**Minimum direct gaps for a set of crystals of three elements**

Below are the minimum direct gaps for 9 crystals of three elements, calculated with PBE0@PBE as implemented in GPAW. These calculations start from structures that had already been relaxed with PBE. The mean atomic mass is included for reference and follows from the formula, not from any calculation.

```
crystal           structure  minimum direct gap (eV)  mean atomic mass (u)
In4AsP3               P-43m                      1.4                 78.39
TaGaC2                  R3m                      3.1                 68.67
Na3I2Br               P-3m1                      5.0                 67.11
SrHfO3     cubic perovskite                      6.6                 62.82
Hf2GeO6               P-3m1                      4.5                 58.40
SrSb2O6               P-31m                      5.4                 47.46
Sr3CdF8               Pm-3m                      7.8                 43.94
Al3Ga5O12                P1                      5.4                 31.08
ZrSiO4               I4_1/a                      7.2                 30.55
```

Crystals with a larger minimum direct gap tend to have a lower mean atomic mass, though the trend is not strict. One pair that goes against the trend is SrHfO3 and SrSb2O6. The minimum direct gap is 6.6 eV for SrHfO3 and 5.4 eV for SrSb2O6, while the mean atomic mass is 62.82 u and 47.46 u, so the mean atomic mass of SrHfO3 is higher despite its larger minimum direct gap. The minimum direct gap spans from 1.4 eV for In4AsP3 up to 7.8 eV for Sr3CdF8. Averaged over the 3 entries that contain strontium, the minimum direct gap is 6.6 eV, while the remaining crystals average 4.4 eV.